Listed here are band gap, volume per atom, density and formation energy for 14 crystals of space group C2 that contain germanium. They were obtained from calculations with VASP at the LDA level.

| crystal | band gap (eV) | volume per atom (Å³) | density (g/cm³) | formation energy (eV/atom) |
|---|---|---|---|---|
| Si11Ge | 0.441 | 19.987 | 2.642 | 0.00 |
| W2MoSiGe5 | 0.000 | 14.416 | 10.941 | -0.09 |
| GeSnTe2S2 | 0.206 | 29.307 | 4.822 | -0.17 |
| W2MoSi3Ge3 | 0.000 | 13.897 | 10.167 | -0.21 |
| W2MoSi5Ge | 0.000 | 13.404 | 9.315 | -0.35 |
| SiGeSe2S2 | 1.454 | 23.220 | 3.847 | -0.43 |
| Hf2Si3Ge | 0.000 | 15.870 | 8.961 | -0.58 |
| Ti2Si3Ge | 0.000 | 14.010 | 4.990 | -0.61 |
| Si3Ge3N8 | 3.169 | 10.254 | 4.791 | -0.87 |
| CdGe2SnO7 | 1.841 | 12.775 | 5.771 | -1.86 |
| ZnGe2SnO7 | 2.067 | 12.085 | 5.513 | -1.90 |
| MgGe2SnO7 | 2.670 | 12.085 | 5.000 | -2.19 |
| Si2GeO6 | 4.765 | 12.506 | 3.316 | -2.73 |
| Si3GeO8 | 4.810 | 13.876 | 2.841 | -2.83 |

- Splitting the table by whether the crystals contain oxygen gives mean band gaps of 3.231 eV for those 5 crystals and 0.586 eV for the others.
- A higher formation energy mostly goes with a smaller band gap in this set.
- Si11Ge and W2MoSi5Ge do not follow this tendency. Si11Ge has the higher formation energy (0.00 eV/atom against -0.35 eV/atom), but its band gap (0.441 eV) is larger than that of W2MoSi5Ge (0.000 eV).
- One more exception is given by GeSnTe2S2 and Hf2Si3Ge. Although the formation energy of GeSnTe2S2 is higher (-0.17 eV/atom compared with -0.58 eV/atom), the band gap of GeSnTe2S2 is larger (0.206 eV compared with 0.000 eV).